**Screening crystals of space group Pmma that contain tungsten by density, lattice parameter b and lattice parameter a**

The table below lists the density, lattice parameter b and lattice parameter a of 6 crystals of space group Pmma that contain tungsten, calculated with HSE06 in the unnamed code.

```
crystal,density (g/cm³),b (Å),a (Å)
VWB4,9.41,3.0945,3.0274
RuW,16.26,2.8283,4.3651
IrW,21.22,2.7574,4.4425
CuW,14.80,2.6883,4.3577
CoW,15.92,2.6191,4.2513
NiW,15.52,2.6171,4.2562
```

The largest lattice parameter b in the table, 3.0945 Å, is found for VWB4. At the other end, NiW has the smallest lattice parameter b, 2.6171 Å. The density and the lattice parameter b appear to vary independently here.